The table below lists the band gap and mean nearest-neighbour distance of 12 films with (11-20) faces, all calculated with PBE in VASP.

```
crystal,crystal structure,film,band gap (eV),mean nearest-neighbour distance (Å)
Sn2SbCl(11-20),R-3m,6.7 Å,0.0,2.945
Ti(11-20),hcp,4.4 Å,0.0,2.725
GaInN2(11-20),R-3m,6.3 Å,0.0,2.025
LaCuO2(11-20),R-3m,7.7 Å,2.1,1.936
In5AsP4(11-20),R3m,8.5 Å,1.1,2.565
MgCdS2(11-20),R-3m,7.6 Å,0.9,2.493
Ga2BiP(11-20),R3m,4.2 Å,1.3,2.436
GaIn4Sb3As2(11-20),R3m,9.0 Å,0.7,2.697
PdPtTe2(11-20),R3m,4.0 Å,0.2,2.564
InAg(11-20),P3m1,6.5 Å,0.0,2.877
AlBN2(11-20),P3m1,8.6 Å,2.7,1.597
ZnS(11-20),P6_3mc,5.8 Å,2.6,2.294
```

Of all the crystals in the table, Sn2SbCl(11-20) has the largest mean nearest-neighbour distance, at 2.945 Å, and AlBN2(11-20) has the smallest, at 1.597 Å. The band gap and the mean nearest-neighbour distance are broadly linked in an inverse way, in that crystals with a larger band gap mostly show a smaller mean nearest-neighbour distance. The tendency does not hold everywhere. Compared with GaInN2(11-20), In5AsP4(11-20) has a larger band gap (1.1 eV against 0.0 eV) but a larger mean nearest-neighbour distance (2.565 Å against 2.025 Å).